Here are maximum shift of a host atom, maximum gap near the Fermi level and outward shift of the neighbours for 6 point defects in crystals that contain cadmium. None of these are measured. They were calculated with HSE06 in the unnamed plane-wave code.

| crystal | crystal structure | defect | max. shift of a host atom (Å) | max. gap near the Fermi level (eV) | mean outward shift of neighbours (Å) |
|---|---|---|---|---|---|
| Cd2SeS | I-42d | Se-on-S antisite, cell of 40 atoms | 0.1 | 1.729 | 0.09 |
| CdSnO3 | R3c | Sn-on-Cd antisite, cell of 40 atoms | 0.1 | 1.565 | 0.12 |
| Zn3CdHg3Te7 | R3m | Hg-on-Zn antisite (site 2 of 3), cell of 42 atoms | 0.2 | 0.660 | 0.13 |
| Zn3Cd4SeS6 | R3m | S vacancy (site 5 of 6), cell of 41 atoms | 0.7 | 1.646 | -0.12 |
| CdSiSnO5 | C2/c | Si vacancy, cell of 47 atoms | 0.7 | 1.282 | -0.05 |
| Mg3Cd3Te2S4 | Pm | Te vacancy (site 1 of 2), cell of 47 atoms | 0.8 | 2.006 | -0.23 |

The largest maximum gap near the Fermi level in the table belongs to the Te vacancy in Mg3Cd3Te2S4. The smallest belongs to the Hg-on-Zn antisite in Zn3CdHg3Te7. Crystals with a larger maximum gap near the Fermi level mostly have a smaller outward shift of the neighbours.

The Se-on-S antisite in Cd2SeS and the S vacancy in Zn3Cd4SeS6 are one exception. The maximum gap near the Fermi level of the Se-on-S antisite in Cd2SeS is larger (1.729 eV against 1.646 eV). But its outward shift of the neighbours is larger (0.09 Å against -0.12 Å). Consider the 3 crystals that contain sulfur. On average their maximum gap near the Fermi level is 1.794 eV. The remaining crystals average 1.169 eV.